### Computed maximum gap near the Fermi level and maximum atomic spin moment for lead-doped crystals

The table below lists the maximum gap near the Fermi level and maximum atomic spin moment of 9 lead-doped crystals, all calculated with LDA in GPAW. The crystal structures used here had been relaxed beforehand with PBEsol.

```
crystal    crystal structure                                                             defect  max. gap near the Fermi level (eV)  max. spin moment of an atom (μB)
NaCoCl3                 Cmcm                                         Pb-doped, cell of 30 atoms                                 0.5                             2.310
Li7NbO6                   R3                                         Pb-doped, cell of 28 atoms                                 2.4                             0.525
AlGaO3                   R32                                         Pb-doped, cell of 40 atoms                                 2.0                             0.224
AlGa2InO6                 R3                                         Pb-doped, cell of 40 atoms                                 1.4                             0.204
AlPO4                    I-4  Pb-doped, −1% biaxial strain in the (001) plane, cell of 48 atoms                                 3.9                             0.195
LiCl               rock salt                                         Pb-doped, cell of 32 atoms                                 4.1                             0.194
Al2GaN3                   Cm                                         Pb-doped, cell of 36 atoms                                 1.8                             0.138
GaN                 wurtzite                                         Pb-doped, cell of 36 atoms                                 1.2                             0.122
ScAlGa2N4                 Pm                                         Pb-doped, cell of 32 atoms                                 1.6                             0.122
```

At one end of the range stands Pb-doped LiCl, whose maximum gap near the Fermi level of 4.1 eV is the largest in the table, and at the other end Pb-doped NaCoCl3, with 0.5 eV. The values give no clear sign that the maximum atomic spin moment depends on the maximum gap near the Fermi level here. Taken separately, the 5 crystals that contain gallium average 1.6 eV in maximum gap near the Fermi level, and the rest average 2.7 eV.